The band gap and lattice parameter a of crystals of space group I-42d that contain tellurium

Listed below are the band gap and lattice parameter a of 7 crystals of space group I-42d that contain tellurium, each of them calculated at the PBEsol level with CP2K 2026.2.

```
crystal  band gap (eV)  a (Å)
InCuTe2           0.00  6.241
GaAgTe2           0.15  6.328
LiGaTe2           1.56  6.341
Sc2SnTe           0.18  6.392
LiInTe2           1.33  6.447
MgCdTe2           1.15  6.509
In2SnTe           0.00  6.633
```

No clear relation between the lattice parameter a and the band gap emerges from these results. Of all the crystals listed, In2SnTe shows the largest lattice parameter a (6.633 Å), while the smallest lattice parameter a belongs to InCuTe2 (6.241 Å). Although the lattice parameter a of GaAgTe2 (6.328 Å) is almost identical to that of LiGaTe2 (6.341 Å), the two differ markedly in band gap, with 0.15 eV against 1.56 eV.